Calculation setup: RPBE, code unnamed. The table gives volume per atom, density and band gap for 7 crystals that contain gallium. Mean atomic mass comes from the formula alone, not from the calculations.

| crystal | structure | volume per atom (Å³) | density (g/cm³) | band gap (eV) | mean atomic mass (u) |
|---|---|---|---|---|---|
| GaIn2Sb2As | P3m1 | 33.19 | 5.152 | 0.000 | 103 |
| GaAlAs2 | P3m1 | 24.23 | 4.224 | 0.569 | 62 |
| Mg3GaP | Pm-3m | 24.03 | 2.400 | 0.000 | 35 |
| GaAlP2 | P3m1 | 21.37 | 3.082 | 1.532 | 40 |
| Mg3GaC | Pm-3m | 17.71 | 2.900 | 0.000 | 31 |
| Mg3GaN | Pm-3m | 16.40 | 3.173 | 0.000 | 31 |
| Al2GaInO6 | R3 | 10.36 | 5.363 | 2.860 | 33 |

Sorting by mean atomic mass roughly sorts by volume per atom as well, with a higher mean atomic mass usually meaning a larger volume per atom. The tendency breaks for Al2GaInO6 and Mg3GaC. Although the mean atomic mass of Al2GaInO6 (33 u) is higher than that of Mg3GaC (31 u), the volume per atom of Al2GaInO6 (10.36 Å³) is smaller than that of Mg3GaC (17.71 Å³). The volume per atom of GaIn2Sb2As is the largest in the set (33.19 Å³), and that of Al2GaInO6 is the smallest (10.36 Å³).

RPBE tends to give band gaps below the measured values.